The net spin moment per atom and degree of spin polarisation near the Fermi level of 10 crystals that contain tin follow. They were calculated with GPAW, using PBE. The atomic positions and cells were relaxed with PBEsol before this step. The mean atomic mass is taken directly from the formula.

```
crystal    structure  net moment per atom (μB)  degree of spin polarisation (%)  mean atomic mass (u)
Sr2IrSnO6     P4/mmm                     0.036                             5.87                  58.2
CuSnF6           R-3                     0.125                           100.00                  37.0
ZnCr4SnC2      P-6m2                     0.136                             3.12                  52.0
NbFeSn2O6     P4/mmm                     0.263                            61.67                  48.2
FeCo2Sn3        Cmmm                     0.288                            58.72                  88.3
TiSn          P6_3mc                     0.417                             0.05                  83.3
Fe3RuSn4          R3                     0.580                            66.63                  92.9
Cr3Fe3Sn2       Amm2                     0.860                            13.97                  70.1
Mn3Co3Sn2      P-4m2                     1.468                            49.63                  72.4
GaFe6Sn       P4/mmm                     1.671                            64.06                  65.4
```

The degree of spin polarisation near the Fermi level is highest for CuSnF6, 100.00 %, and lowest for TiSn, 0.05 %. The net spin moment per atom does not predict the degree of spin polarisation near the Fermi level here. No clear tendency is visible.